Crystals of space group Pa-3 and their volume per atom and density

We calculated the volume per atom and density of 8 crystals of space group Pa-3 with PBE. The runs were done in VASP. The table shows the results. The calculations do not give the mean atomic mass. The formula does.

```
crystal,mean atomic mass (u),volume per atom (Å³),density (g/cm³)
GaHO2,26,7.768,5.5
GeS2,46,18.433,4.1
CoSb2,101,20.479,8.2
PdSe2,88,20.519,7.1
SnS2,61,21.754,4.7
BeTe2,88,23.237,6.3
ZnSb2,103,25.473,6.7
GaSb2,104,27.126,6.4
```

The volume per atom ranges from 7.768 Å³ for GaHO2 to 27.126 Å³ for GaSb2. The mean atomic mass and the volume per atom tend to rise together. A higher mean atomic mass mostly goes with a larger volume per atom. CoSb2 is an exception. Its mean atomic mass is higher than that of SnS2 (101 u against 61 u). But its volume per atom is smaller: 20.479 Å³ against 21.754 Å³.